**Crystals of space group P-6m2: maximum atomic spin moment and formation energy**

For 17 crystals of space group P-6m2 I calculated the maximum atomic spin moment and formation energy with PBE, running the calculations in VASP. The table lists the results. The mean atomic mass is not a result of the calculations. It follows directly from each formula.

```
crystal      mean atomic mass (u)  max. spin moment of an atom (μB)  formation energy (eV/atom)
NiCu2Te3                    94.76                               0.1                        0.01
CdFe6Sb4                    84.96                               2.4                        0.26
YMn6GeSn5                   83.44                               2.3                       -0.15
ZrCr6AlSn5                  78.75                               0.0                        0.05
Co5Ru3                      74.73                               1.7                        0.12
Co2Rh                       73.59                               1.9                        0.05
Co2CuRu                     70.62                               1.3                        0.17
Ta2NbVC4                    69.22                               0.6                       -0.17
TiCo6SiGe5                  60.98                               0.1                       -0.34
MgGaFe6Ge5                  60.94                               1.6                       -0.17
Co3Ni2Cu3                   60.60                               1.8                        0.34
CoNiSeS                     57.16                               0.2                       -0.21
LaNi6Si4                    54.86                               0.0                       -0.64
Mn2In2N3Cl3                 48.79                               3.9                       -0.05
Co7Si4                      47.72                               0.9                       -0.36
Sc2Ni2N3Cl3                 35.57                               1.1                       -0.57
Sc2CoSiN4                   29.12                               1.2                       -0.70
```

On the whole, a higher mean atomic mass goes with a higher formation energy in this table. Compare YMn6GeSn5 with Co3Ni2Cu3. With 83.44 u against 60.60 u, YMn6GeSn5 has a higher mean atomic mass, yet its formation energy of -0.15 eV/atom is lower than the 0.34 eV/atom of Co3Ni2Cu3. TiCo6SiGe5 and Co3Ni2Cu3 show how far apart the formation energy can be at nearly equal mean atomic mass: 60.98 u and 60.60 u for the mean atomic mass, -0.34 eV/atom and 0.34 eV/atom for the formation energy.